Calculated densities of states near the Fermi level of crystals that contain selenium

For 10 crystals that contain selenium, the densities of states near the Fermi level were calculated with LDA. The program used was CP2K 2026.2. The table below shows the results. The crystal structures were relaxed beforehand with a different method, PBE. Only the mean atomic mass does not come from the calculations. It is computed from the formula.

| crystal | structure | mean atomic mass (u) | DOS within 0.2 eV of the Fermi level (states/eV per atom) |
|---|---|---|---|
| Cd2Sn2TeSe3 | Pmmm | 103.3 | 0.19 |
| Zr2As3Se | P4mm | 81.0 | 0.21 |
| Zn2Sn2TeSe3 | Pmmm | 91.6 | 0.24 |
| Hg2Sn2TeSe3 | Pmmm | 125.4 | 0.28 |
| Cr3Se4 | C2/m | 67.4 | 0.33 |
| CrSe | NiAs type | 65.5 | 0.53 |
| Ni2SeS | P-6m2 | 57.1 | 0.66 |
| CrSe | zinc blende | 65.5 | 0.70 |
| CrSe | wurtzite | 65.5 | 0.72 |
| Co2SeI2O | P4mm | 77.8 | 0.94 |

Among these crystals, the density of states near the Fermi level ranges from 0.19 states/eV per atom for Cd2Sn2TeSe3 to 0.94 states/eV per atom for Co2SeI2O. Crystals with a higher mean atomic mass mostly have a lower density of states near the Fermi level. This is a tendency, not a strict rule.

The tendency does not hold for Co2SeI2O and CrSe (NiAs type). For Co2SeI2O, the mean atomic mass is 77.8 u and the density of states near the Fermi level is 0.94 states/eV per atom. For CrSe (NiAs type), they are 65.5 u and 0.53 states/eV per atom. So Co2SeI2O has the higher mean atomic mass but the higher density of states near the Fermi level. The series Zn2Sn2TeSe3 0.24 states/eV per atom, Cd2Sn2TeSe3 0.19 states/eV per atom, Hg2Sn2TeSe3 0.28 states/eV per atom differs in one element only, which moves down a group of the periodic table. Along the series the density of states near the Fermi level goes up at some steps and down at others.